**Results for mercury-doped crystals: density of states near the Fermi level, change in volume per atom and distance to the site's neighbours**

Each row of the table is one of 8 mercury-doped crystals, with its density of states near the Fermi level, change in volume per atom and distance to the site's neighbours as obtained from r2SCAN calculations in VASP 6.6.1.

| crystal | crystal structure | defect | DOS within 0.4 eV of the Fermi level (states/eV per atom) | change in volume (%) | mean distance to neighbours (Å) |
|---|---|---|---|---|---|
| AuPd | R-3m | Hg-doped, cell of 32 atoms | 0.614 | 0.52 | 2.8624 |
| V2AlC | P6_3/mmc | Hg-doped, cell of 32 atoms | 0.566 | 1.70 | 2.8456 |
| In | hcp | Hg-doped, cell of 36 atoms | 0.464 | -0.16 | 3.3320 |
| AlAs | rock salt | Hg-doped, cell of 32 atoms | 0.357 | 1.77 | 2.7615 |
| LaIn5Rh | P4/mmm | Hg-doped, cell of 28 atoms | 0.338 | -0.25 | 3.3236 |
| LaIn5Ir | P4/mmm | Hg-doped, cell of 28 atoms | 0.330 | -0.22 | 3.3238 |
| AlPd | CsCl type | Hg-doped, cell of 32 atoms | 0.313 | 1.67 | 2.7876 |
| NbAl3 | I4/mmm | Hg-doped, cell of 36 atoms | 0.209 | 1.06 | 2.8598 |

Across most of the table, the crystals with a larger change in volume per atom are the ones with a smaller distance to the site's neighbours. One exception is Hg-doped In compared with Hg-doped LaIn5Rh: its change in volume per atom is larger, -0.16 % against -0.25 %, but its distance to the site's neighbours of 3.3320 Å is larger than the 3.3236 Å of Hg-doped LaIn5Rh. Taken together, the 3 crystals in the table that contain indium have a mean distance to the site's neighbours of 3.3265 Å. For the other crystals, the mean is 2.8234 Å.